Below are 9 point defects in crystals that contain indium. The change in volume per atom and distance to the site's neighbours shown for them are LDA results from CP2K 2026.2.

| crystal | crystal structure | defect | change in volume (%) | mean distance to neighbours (Å) |
|---|---|---|---|---|
| InAlN2 | P3m1 | O-doped, cell of 36 atoms | 0.722 | 2.0928 |
| AlIn2N3 | P-3m1 | 25% Sn | 2.429 | 2.2799 |
| AlGaInAs3 | P3m1 | 11.1% Si | 0.358 | 2.4259 |
| In3AgP2Te2 | P-4m2 | 25% Ge | 0.817 | 2.5702 |
| Al2GaInP4 | P-42m | Pb-doped, cell of 32 atoms | 0.871 | 2.6078 |
| ZnIn2Se4 | I-4 | 10% Cd, +0.75% biaxial strain in the (001) plane | -0.612 | 2.6182 |
| In3As2P | I-4m2 | 6.67% Pb, −1.5% biaxial strain in the (001) plane | 1.150 | 2.6827 |
| InP | rock salt | Cd-doped, cell of 32 atoms | -0.266 | 2.7322 |
| In3SbAsP | Pm | Te-doped, cell of 24 atoms | 3.060 | 2.8648 |

The distance to the site's neighbours and the change in volume per atom do not track each other here. Knowing one tells you little about the other.